The table below lists the surface energy and band gap of 17 films that contain iodine, as calculated with PBEsol in Quantum ESPRESSO.

```
crystal	crystal structure	film	surface energy (J/m²)	band gap (eV)
CsI(001)	rock salt	11.5 Å	0.077	3.947
Na3Li3I2Cl4(110)	P2/m	3.5 Å	0.312	3.786
CsBaI3(010)	Pnma	10.5 Å	0.193	3.632
Rb3I2Br(110)	P4/mmm	6.0 Å	0.138	3.427
Cs2IF(100)	P4/mbm	8.7 Å	0.116	2.655
MgZnPI(11-20)	P3m1	4.3 Å	0.308	2.248
CuI(10-10)	wurtzite	3.6 Å	0.154	1.799
Cu2HgI4(101)	I-42m	16.2 Å	0.132	0.863
AgBiPI(11-20)	R3m	4.1 Å	0.325	0.714
PtI2(010)	P2_1/c	17.0 Å	0.451	0.505
Cu2IN(100)	C2	9.4 Å	0.350	0.000
BaZrPI(11-20)	R3m	6.1 Å	0.589	0.000
FeBiI(100)	Pmn2_1	7.5 Å	0.533	0.000
VCr2As2I2(001)	C2/m	6.1 Å	0.100	0.000
ScCu2IN2(11-20)	P-6m2	4.8 Å	0.717	0.000
Y3Si2I(11-20)	P-3m1	6.2 Å	1.287	0.000
InAg2IN2(100)	I-4m2	6.4 Å	0.654	0.000
```

A mean band gap of 3.411 eV is obtained for the 3 crystals that contain caesium, and one of 0.953 eV for the rest. As a rule, though not without exceptions, the band gap is smaller for those crystals whose surface energy is higher. The trend does not hold for Na3Li3I2Cl4(110) and VCr2As2I2(001): although Na3Li3I2Cl4(110) has the higher surface energy of the two (0.312 J/m² against 0.100 J/m²), its band gap of 3.786 eV is larger than the 0.000 eV of VCr2As2I2(001).